# Calculated Young's modulus and refractive index of crystals that contain lead

Here we summarize PBEsol calculations in VASP of the Young's modulus and refractive index for 8 crystals that contain lead.

| crystal | structure | Young's modulus (GPa) | long-wavelength refractive index |
|---|---|---|---|
| WPbO4 | I4_1/a | 68 | 2.26 |
| PbTiO3 | cubic perovskite | 253 | 2.94 |
| CaPbO3 | R-3 | 121 | 2.22 |
| MoPbO4 | I4_1/a | 71 | 2.35 |
| SrPbF4 | R-3m | 76 | 1.68 |
| Sr3PbTe4 | Pm-3m | 53 | 3.03 |
| SnPb3F8 | Pm-3m | 64 | 1.88 |
| La2HfPbO6 | R-3 | 118 | 2.29 |

In this table there is no clear relation between the Young's modulus and the refractive index. In this table, PbTiO3 has the highest Young's modulus, at 253 GPa, and Sr3PbTe4 the lowest, at 53 GPa. The mean Young's modulus is 126 GPa for the 5 crystals that contain oxygen and 64 GPa for all others.